# Density of states near the Fermi level and substitution energy of zirconium-doped crystals: calculated values

This table gives calculated values of the density of states near the Fermi level and substitution energy for 14 zirconium-doped crystals. The calculations used r2SCAN and were carried out in the unnamed code.

```
crystal	crystal structure	defect	DOS within 0.4 eV of the Fermi level (states/eV per atom)	substitution energy (eV)
RuO2	P4_2/mnm	Zr-doped, cell of 24 atoms	0.59	-6.2
Au5Sn	R32	Zr-doped, cell of 24 atoms	0.32	-1.8
TaNb2C3	Immm	Zr-doped, +2% biaxial strain in the (001) plane, cell of 30 atoms	0.33	-0.7
NaCu2	cubic Laves	Zr-doped, cell of 24 atoms	0.36	-0.3
NbN	WC type	Zr-doped, cell of 36 atoms	0.22	-0.2
Ti2TaVSi4	Pmm2	Zr-doped, cell of 32 atoms	0.52	-0.2
Nb2Ni	I4/mcm	Zr-doped, cell of 24 atoms	1.00	-0.1
Ti2NbSi2	P4/mbm	Zr-doped, cell of 30 atoms	0.48	0.0
HfTi4N5	R-3m	Zr-doped, cell of 40 atoms	0.39	0.0
HfMoCN	P3m1	Zr-doped, cell of 36 atoms	0.37	0.0
Ti4Si3Ge	Fmmm	Zr-doped, cell of 32 atoms	0.56	0.1
TaCo3	Cu3Au type	Zr-doped, cell of 32 atoms	0.87	0.4
YB4	P4/mbm	Zr-doped, cell of 40 atoms	0.11	1.1
ThOs2B2	Fddd	Zr-doped, cell of 30 atoms	0.33	1.2
```

The density of states near the Fermi level ranges from 0.11 states/eV per atom for Zr-doped YB4 to 1.00 states/eV per atom for Zr-doped Nb2Ni. No evident connection between the density of states near the Fermi level and the substitution energy can be discerned in these data.